Results for crystals of space group P6/mmm: elastic constant C33, volume per atom and elastic constant C12

For 10 crystals of space group P6/mmm, the elastic constant C33, volume per atom and elastic constant C12 come from calculations with PBE in SIESTA. The table collects them. The mean atomic mass is not a result of the calculations. It follows from the formula.

| crystal | mean atomic mass (u) | C33 (GPa) | volume per atom (Å³) | C12 (GPa) |
|---|---|---|---|---|
| LaZn3Si2 | 65 | 151 | 18.44 | 43.1 |
| CaCu5 | 60 | 183 | 15.30 | 61.0 |
| CaPd5 | 95 | 222 | 18.40 | 80.5 |
| Nb | 93 | 363 | 18.57 | 141.6 |
| Ta | 181 | 429 | 18.67 | 174.7 |
| Li2La | 51 | 42 | 26.85 | 16.3 |
| LaAl3Ag2 | 73 | 164 | 20.28 | 48.1 |
| WO3 | 58 | 586 | 15.30 | 86.5 |
| Ti | 48 | 254 | 17.21 | 87.1 |
| BaLi5 | 29 | 17 | 28.24 | 7.8 |

The highest elastic constant C33 belongs to WO3, at 586 GPa. The lowest belongs to BaLi5, at 17 GPa. The elastic constant C33 and the elastic constant C12 tend to rise together. A higher elastic constant C33 usually comes with a higher elastic constant C12. WO3 and Nb go against this. WO3 has a higher elastic constant C33 (586 GPa against 363 GPa), yet its elastic constant C12 is lower (86.5 GPa against 141.6 GPa). The 3 crystals that contain lanthanum have a mean elastic constant C33 of 119 GPa. The others have a mean of 293 GPa.